## Crystals that contain germanium compared by minimum direct gaps

The table lists minimum direct gaps for 16 crystals that contain germanium, calculated with LDA in VASP. All structures used here come from a prior relaxation with rev-vdW-DF2. The mean atomic mass is fixed by the chemical formula rather than computed.

| crystal | structure | minimum direct gap (eV) | mean atomic mass (u) |
|---|---|---|---|
| GeBi2Sb2Te7 | P-3m1 | 0.19 | 136 |
| Ge2Sb2Te5 | P-3m1 | 0.28 | 114 |
| GeBiSbTe4 | P2_1/m | 0.32 | 131 |
| Ge2TeSe | P2_1/m | 0.32 | 88 |
| Ge2BiAsTe5 | P3m1 | 0.40 | 119 |
| GaGe2SbS5 | P3m1 | 0.51 | 55 |
| Ge2SbS2I3 | Cmcm | 0.63 | 89 |
| GeSnSe2 | P2_1/m | 0.64 | 87 |
| Sc2Ge2Se5 | P-3m1 | 0.71 | 70 |
| Ge2NCl | Pmn2_1 | 0.96 | 49 |
| Ge2SeS | Pmn2_1 | 0.99 | 64 |
| Ge2SeS | Pmc2_1 | 1.03 | 64 |
| Ge2PBr | Pmn2_1 | 1.08 | 64 |
| GeSnS3 | P2_1/c | 1.47 | 58 |
| GePbS3 | P2_1/c | 1.71 | 75 |
| TlGeF3 | P2_1/m | 3.31 | 67 |

Crystals with a larger minimum direct gap mostly have a lower mean atomic mass. An exception appears with GePbS3 (minimum direct gap 1.71 eV, mean atomic mass 75 u) and GaGe2SbS5 (minimum direct gap 0.51 eV, mean atomic mass 55 u): the crystal with the larger minimum direct gap, GePbS3, has the higher mean atomic mass. Of the crystals in the table, 5 contain tellurium. Their mean minimum direct gap is 0.30 eV, and that of the others is 1.19 eV.